Listed below are the formation energy, lattice parameter c, band gap and density of 8 crystals of space group Cmmm that contain tin, each computed at the WC level with SIESTA.

```
crystal	formation energy (eV/atom)	c (Å)	band gap (eV)	density (g/cm³)
SrZr2SnO6	-3.098	4.19	2.272	5.86
Zr2SnPb3O9	-2.181	4.15	2.382	8.33
Ba3Ti2SnO9	-3.107	4.05	2.290	6.49
Ag2AuSn3	0.024	4.02	0.000	9.99
MgZnSn2O4	-1.344	3.26	0.000	5.91
HfSnO4	-2.613	3.22	1.914	7.99
Mg2ZnSnO4	-1.892	3.16	0.163	5.34
Al3Sn	0.156	3.11	0.000	4.27
```

A tendency was seen for the formation energy to be lower in crystals with a larger band gap. For Zr2SnPb3O9 and SrZr2SnO6, the relation was reversed: Zr2SnPb3O9 had the larger band gap (2.382 eV, compared with 2.272 eV), yet its formation energy (−2.181 eV/atom) was higher than that of SrZr2SnO6 (−3.098 eV/atom).